Calculated gap between filled and empty levels, defect formation energy and maximum shift of a host atom for point defects in crystals that contain calcium

The table below lists the gap between filled and empty levels, defect formation energy and maximum shift of a host atom of 16 point defects in crystals that contain calcium, calculated with PBE in VASP.

| crystal | crystal structure | defect | gap between filled and empty levels (eV) | defect formation energy (eV) | max. shift of a host atom (Å) |
|---|---|---|---|---|---|
| Ca3PCl3 | Pm-3m | Cl vacancy, cell of 27 atoms | 0.55 | 4.444 | 0.0 |
| Ca3PI3 | Pm-3m | P vacancy, cell of 27 atoms | 0.00 | 3.131 | 0.3 |
| CaH2CClO3 | C2/m | C interstitial, cell of 33 atoms | 1.69 | 3.874 | 0.8 |
| CaPtO3 | Cmcm | Ca-on-Pt antisite, cell of 30 atoms | 0.00 | −2.728 | 0.2 |
| CaMg2As2 | P-3m1 | Ca-on-Mg antisite, cell of 30 atoms | 1.29 | −0.197 | 0.1 |
| CaGa2P2 | P6_3/mmc | Ca interstitial, cell of 31 atoms | 0.00 | 0.919 | 0.3 |
| CaCN2 | R-3m | N-on-C antisite, cell of 32 atoms | 0.00 | 3.635 | 0.0 |
| CaS | R-3m | Ca interstitial, +1.2% biaxial strain in the (111) plane, cell of 33 atoms | 0.00 | 4.174 | 0.5 |
| Sr2CaO3 | P-3m1 | Ca-on-Sr antisite, −2.4% biaxial strain in the (0001) plane, cell of 24 atoms | 3.29 | −0.456 | 0.1 |
| CaF2 | fluorite | Li interstitial, cell of 25 atoms | 0.00 | 2.807 | 0.1 |
| CaMgC4 | Cm | C vacancy (site 4 of 4), cell of 23 atoms | 0.55 | 2.724 | 0.8 |
| Ca3Ag3AsP2 | P-6 | P vacancy (next to 6 Ag and 3 Ca), cell of 26 atoms | 0.00 | 1.993 | 0.1 |
| CaAgP | P-62m | P vacancy (next to 6 Ag and 3 Ca), cell of 26 atoms | 0.00 | 2.017 | 0.1 |
| CaMn2O4 | C2/c | Mn-on-Ca antisite, cell of 28 atoms | 1.13 | 4.251 | 0.4 |
| CaMgH4 | P2_1/m | Ca-on-Mg antisite, cell of 24 atoms | 2.52 | −0.924 | 0.5 |
| CaAgAs | P-62m | As vacancy (next to 6 Ag and 3 Ca), cell of 26 atoms | 0.00 | 2.096 | 0.1 |

The defect formation energy ranges from −2.728 eV for the Ca-on-Pt antisite in CaPtO3 to 4.444 eV for the Cl vacancy in Ca3PCl3. The gap between filled and empty levels and the defect formation energy show no clear relation in this table.